Density of states near the Fermi level, work function and mean nearest-neighbour distance of films with (110) faces

The density of states near the Fermi level, work function and mean nearest-neighbour distance shown for the following 10 films with (110) faces were obtained by calculation, with PBEsol as the method and VASP 6.6.1 as the code.

| crystal | crystal structure | film | DOS within 0.2 eV of the Fermi level (states/eV per atom) | work function (eV) | mean nearest-neighbour distance (Å) |
|---|---|---|---|---|---|
| TaC(110) | zinc blende | 17.0 Å | 0.37 | 4.148 | 2.0522 |
| ZrTiNbN3(110) | I4mm | 6.6 Å | 0.45 | 2.656 | 2.0928 |
| Al2Pt(110) | – | 8 Å, Al at the surface | 0.44 | 4.533 | 2.4991 |
| LaIrP(110) | I4_1md | 5.8 Å | 0.48 | 3.293 | 2.5014 |
| AlCu(110) | P4/mmm | 18.0 Å | 0.34 | 4.535 | 2.5619 |
| IrRu(110) | – | 8 Å, Ir at the surface | 1.23 | 5.379 | 2.5812 |
| Ni2AuSn(110) | – | 9 Å, Sn at the surface | 0.63 | 4.856 | 2.5923 |
| MgRh(110) | – | 11 Å, Rh at the surface | 0.82 | 4.370 | 2.6387 |
| Sc2HfNbGa4(110) | – | 8 Å, Hf at the surface | 0.79 | 3.686 | 2.8380 |
| Ca(110) | – | 10 Å, Ca at the surface | 1.37 | 2.870 | 3.8152 |

At 1.37 states/eV per atom, the density of states near the Fermi level of Ca(110) is the highest in the set. At the other end is AlCu(110), with 0.34 states/eV per atom. On the whole, the density of states near the Fermi level and the mean nearest-neighbour distance rise together: a higher density of states near the Fermi level mostly goes with a larger mean nearest-neighbour distance. Compare ZrTiNbN3(110) with AlCu(110): the density of states near the Fermi level is 0.45 states/eV per atom for ZrTiNbN3(110) and 0.34 states/eV per atom for AlCu(110), so ZrTiNbN3(110) has the higher density of states near the Fermi level. Its mean nearest-neighbour distance, however, is smaller, 2.0928 Å against 2.5619 Å.